The table lists the mean nearest-neighbour distance, Grüneisen parameter, entropy at 298 K and Debye temperature of 16 crystals that contain magnesium, calculated with PET-OMAD-S in UPET.

| crystal | mean nearest-neighbour distance (Å) | Grüneisen parameter at 300 K | entropy at 298 K (J/(K·mol of atoms)) | elastic Debye temperature (K) |
|---|---|---|---|---|
| Mg4Ag4BiSb3 (P-43m) | 2.8045 | 2.095 | 41.39 | 179.1 |
| CaMgCdSb2 (P3m1) | 2.9211 | 1.317 | 41.05 | 238.0 |
| MgAg (CsCl type) | 2.8409 | 2.090 | 37.62 | 267.6 |
| Ca3MgGe2 (Pn-3m) | 3.0170 | 1.104 | 36.54 | 282.9 |
| MgZn3Se4 (Cm) | 2.4539 | 0.724 | 36.33 | 251.3 |
| MgZn3Se4 (P-43m) | 2.4624 | 0.662 | 35.76 | 258.8 |
| Mg8GeSn3 (Pm-3m) | 2.8356 | 1.219 | 34.49 | 303.5 |
| MgSe (R3m) | 2.5693 | 0.306 | 34.17 | 203.1 |
| SrMg2As2 (P-3m1) | 2.7687 | 1.389 | 33.05 | 342.0 |
| CaMgGe (half-Heusler) | 2.9087 | 1.269 | 32.77 | 335.8 |
| Mg8Ge3Sn (Pm-3m) | 2.7844 | 1.481 | 32.00 | 363.1 |
| Mg2TiSnO6 (R3) | 1.9729 | 1.220 | 16.43 | 604.1 |
| Mg3ZnO4 (Pm-3m) | 2.1156 | 1.803 | 16.24 | 788.6 |
| MgCO3 (R-3c) | 1.4522 | 1.135 | 13.05 | 769.3 |
| Mg3ScB8 (P6/mmm) | 2.0066 | 1.057 | 11.40 | 1052.2 |
| Mg2FeH6 (Fm-3m) | 1.7047 | 2.182 | 10.60 | 795.1 |

Across the table, Ca3MgGe2 is at the top end of the mean nearest-neighbour distance range with 3.0170 Å, and MgCO3 is at the bottom end with 1.4522 Å. Crystals with a higher entropy at 298 K tend to have a larger mean nearest-neighbour distance as well, though not without exception. MgZn3Se4 (Cm) is an exception to this: its entropy at 298 K is higher than that of CaMgGe (36.33 J/(K·mol of atoms) against 32.77 J/(K·mol of atoms)), yet its mean nearest-neighbour distance is smaller (2.4539 Å against 2.9087 Å). Mg4Ag4BiSb3 and Ca3MgGe2 also run against the tendency. The entropy at 298 K of Mg4Ag4BiSb3 is higher, at 41.39 J/(K·mol of atoms) compared with 36.54 J/(K·mol of atoms), but its mean nearest-neighbour distance, 2.8045 Å, is smaller than that of Ca3MgGe2 (3.0170 Å).